Listed below are elastic constant C13, elastic constant C12, elastic constant C33 and minimum optical phonon frequency of 10 crystals of three elements. All values were calculated with PBE using the unnamed code.

```
crystal  structure  C13 (GPa)  C12 (GPa)  C33 (GPa)  min. optical phonon at Γ (cm⁻¹)
Cs4PBr        R-3m          5          6      10.59                               30
Sn4SeS7        R3m         17         20      79.61                               57
Sn2SeS      P4/mmm         13         50     125.24                              -97
LiNbO3         R3c         59         58     213.90                              143
GaCuO2    P6_3/mmc         93         79     446.19                               53
PbGeO3         R32         84        109     198.27                              -48
Ni6Sn2P      P-62m        117        121     162.86                               99
Ni6Sn2C      P-62m        134        147     202.09                               32
HfCoO3         R-3         97        162     210.87                              110
TaMoC2      P4/mmm        153        252     672.58                              138
```

At the ends of the elastic constant C12 range stand Cs4PBr, with 6 GPa, and TaMoC2, with 252 GPa. As a rule, though not in every case, the crystals with a higher elastic constant C12 also have a higher elastic constant C13. The tendency fails for Sn2SeS and Sn4SeS7: elastic constant C12 50 GPa against 20 GPa, elastic constant C13 13 GPa against 17 GPa. The crystal with the higher elastic constant C12, Sn2SeS, has the lower elastic constant C13.

Phonon frequencies below zero in the table are imaginary ones. Their presence means the structure does not hold in this form.